### Current results on densities for crystals that contain selenium

The table below lists the densities I have calculated so far for 9 crystals that contain selenium, using rev-vdW-DF2 in VASP 6.6.1. The column of mean atomic mass is derived from the formula of each crystal rather than calculated.

| crystal | density (g/cm³) | mean atomic mass (u) |
|---|---|---|
| SiSe2 (Ibam) | 3.70 | 62.0 |
| TiSe (P4/nmm) | 4.59 | 63.4 |
| GeSe (R3m) | 5.43 | 75.8 |
| ZrSe3 (P2_1/m) | 5.71 | 82.0 |
| ZrSe2 (CdI2 type) | 5.48 | 83.1 |
| SnSe2 (CdI2 type) | 5.83 | 92.2 |
| HgSe (zinc blende) | 7.72 | 139.8 |
| HgSe (P3_121) | 9.68 | 139.8 |
| PbSe (rock salt) | 8.10 | 143.1 |

HgSe (P3_121) comes out with the highest density in the table, 9.68 g/cm³, while the lowest density, 3.70 g/cm³, belongs to SiSe2. I see a general tendency for a higher mean atomic mass to go with a higher density. The trend fails for ZrSe2 and ZrSe3. ZrSe2 leads in mean atomic mass, 83.1 u to 82.0 u, and yet its density of 5.48 g/cm³ is lower than the 5.71 g/cm³ of ZrSe3. Although the atoms of ZrSe2 are heavier on average than those of ZrSe3, ZrSe2 has the lower density. This is because its volume per atom is 25.2 Å³, against 23.9 Å³ for ZrSe3, and density is mean atomic mass over volume per atom.